Crystals of two elements, with calculated minimum direct gaps

The minimum direct gaps listed here for 10 crystals of two elements are calculated values. We obtained them with rSCAN in GPAW. The structures used here are not relaxed with the same method. They were relaxed earlier with PBEsol. The mean atomic mass is included for reference. It follows from the formula and involves no calculation of the crystal.

| crystal | mean atomic mass (u) | minimum direct gap (eV) |
|---|---|---|
| CO2 (P3_121) | 15 | 7.149 |
| SiO2 (rutile) | 20 | 6.314 |
| TiO2 (P3_121) | 27 | 3.971 |
| TiO2 (fluorite) | 27 | 2.228 |
| AlP (zinc blende) | 29 | 3.890 |
| GeO2 (P3_121) | 35 | 4.114 |
| ZnO (zinc blende) | 41 | 1.140 |
| ZnS (P6_3mc) | 49 | 2.822 |
| SiGe (zinc blende) | 50 | 2.167 |
| MnSe (NiAs type) | 67 | 1.031 |

CO2 has the largest minimum direct gap in the table, at 7.149 eV. The smallest minimum direct gap belongs to MnSe, at 1.031 eV. As a rule, the minimum direct gap is smaller where the mean atomic mass is higher. This is a tendency, not a strict law. Compare GeO2 with TiO2 (fluorite). Although GeO2 has the higher mean atomic mass (35 u, against 27 u), its minimum direct gap of 4.114 eV is larger than the 2.228 eV of TiO2 (fluorite).